The table lists the change in volume per atom and substitution energy of 11 point defects in crystals that contain germanium, calculated with PET-OMat-S in UPET 0.3.1.

```
crystal    crystal structure                                                                defect  change in volume (%)  substitution energy (eV)
CoNiSi3Ge                R3m                                            Al-doped, cell of 24 atoms                 3.983                     2.580
Si3Ge                   P3m1  Al-doped, −1.5% biaxial strain in the (0001) plane, cell of 36 atoms                 0.356                     0.601
Si5Ge2Sn                P3m1                                            Ga-doped, cell of 32 atoms                -0.004                     0.035
Ge2Sn                   P3m1                                             P-doped, cell of 24 atoms                -2.260                     0.271
Si7Ge                    R3m                                            In-doped, cell of 32 atoms                 1.890                     1.206
W3Si5Ge                   Cm                                            In-doped, cell of 27 atoms                 2.484                     2.331
Si2GeC                  P3m1                                             P-doped, cell of 36 atoms                -0.482                    -0.935
Si5GeN8                  I-4                                            Ga-doped, cell of 28 atoms                 2.371                     2.695
GeSb2Te4                 R3m                                             I-doped, cell of 28 atoms                 2.568                     0.085
Si14GePb               P-42m                                            Al-doped, cell of 32 atoms                 0.945                     0.342
Si3GeC2               Cmc2_1                                            Bi-doped, cell of 24 atoms                 2.648                     2.523
```

Al-doped CoNiSi3Ge has the largest change in volume per atom in the table, 3.983 %. P-doped Ge2Sn has the smallest change in volume per atom, -2.260 %. Crystals with a higher substitution energy mostly have a larger change in volume per atom. Al-doped Si3Ge and I-doped GeSb2Te4 go against it. Although the substitution energy of Al-doped Si3Ge (0.601 eV) is higher than that of I-doped GeSb2Te4 (0.085 eV), its change in volume per atom (0.356 %) is smaller than the 2.568 % of I-doped GeSb2Te4. All defects are neutral. Their energies refer to atoms exchanged with the pure elements.